**Calculated change in volume per atom and distance to the site's neighbours of point defects in crystals that contain titanium**

We list 14 point defects in crystals that contain titanium in the table below. Each row shows the change in volume per atom and distance to the site's neighbours of one crystal. These values were computed with PET-OMat-S in UPET 0.3.1.

```
crystal     crystal structure                      defect  change in volume (%)  mean distance to neighbours (Å)
TiNbCN                  P-6m2                    16.7% Mn                 -0.34                            2.061
TiNbSbO6                  P-1                     8.33% N                  1.47                            2.096
ZrTi3N4                  Cmmm   V-doped, cell of 32 atoms                 -1.85                            2.153
ZrTiN                    Cmmm  Se-doped, cell of 24 atoms                  5.76                            2.431
Mg2TiO4                spinel                    12.5% Cl                  8.95                            2.447
Ti5Ni4P4                 I4/m  Co-doped, cell of 26 atoms                 -0.09                            2.570
Ti3IrSi4                   Pm  Ag-doped, cell of 32 atoms                  1.58                            2.673
TiPt3Si4                   Pm  Ga-doped, cell of 32 atoms                  0.63                            2.681
TiNbAl2Ru4               R-3m                    12.5% Zn                  0.04                            2.682
TiSi2                    Fddd   W-doped, cell of 36 atoms                 -0.46                            2.683
Ti2SbP               P6_3/mmc  Ge-doped, cell of 32 atoms                 -1.14                            2.733
Ti2CoAuGe2             Pmn2_1  Zn-doped, cell of 24 atoms                 -1.09                            2.775
Ti4Al2CN                P-3m1                    12.5% Ga                 -0.12                            2.947
ZrTi2                  P6/mmm                     16.7% Y                  1.84                            3.156
```

Sorting these crystals by distance to the site's neighbours gives no clear pattern in the change in volume per atom. The largest change in volume per atom belongs to Mg2TiO4 with 12.5% Cl. The smallest change in volume per atom belongs to V-doped ZrTi3N4.